Calculations with r2SCAN in VASP supply the maximum atomic spin moments of 14 crystals that contain fluorine, and the table collects the results. The structures used here were not relaxed with the same method but had been relaxed beforehand with PBE+U. The column for mean atomic mass stands apart from the rest, because it is determined by the formula rather than obtained from the calculations.

| crystal | max. spin moment of an atom (μB) | mean atomic mass (u) |
|---|---|---|
| MnTl4BiF9 (Pmc2_1) | 4.61 | 83 |
| RbMnZn3F9 (P-6c2) | 4.63 | 36 |
| CsK2CrF6 (Fm-3m) | 2.87 | 38 |
| Na2CrCuF7 (Imma) | 2.87 | 27 |
| BaNiCuF7 (C2) | 1.67 | 39 |
| CsTiCoF7 (Cmcm) | 2.74 | 37 |
| LiMn3O2F6 (P2_1/c) | 3.91 | 26 |
| NaTiMn2F10 (Fdd2) | 4.20 | 26 |
| NaMgNiF6 (P-31c) | 2.21 | 24 |
| Rb2CoCuF6 (C2/m) | 2.83 | 41 |
| CsMnZn3F9 (P-6c2) | 4.63 | 40 |
| NaMn5F12 (Cmmm) | 4.61 | 29 |
| VCuPbF7 (C2) | 1.83 | 45 |
| Cs3Fe2F7 (I4/mmm) | 3.68 | 54 |

Comparing the maximum atomic spin moment with the mean atomic mass across the table, we find no consistent pattern connecting them. A close similarity in maximum atomic spin moment does not guarantee one in mean atomic mass. MnTl4BiF9 (4.61 μB) and CsMnZn3F9 (4.63 μB) are a case in point, with a mean atomic mass of 83 u and 40 u. Averaged over the 6 crystals that contain manganese, the maximum atomic spin moment comes to 4.43 μB. The remaining crystals give a mean of 2.59 μB.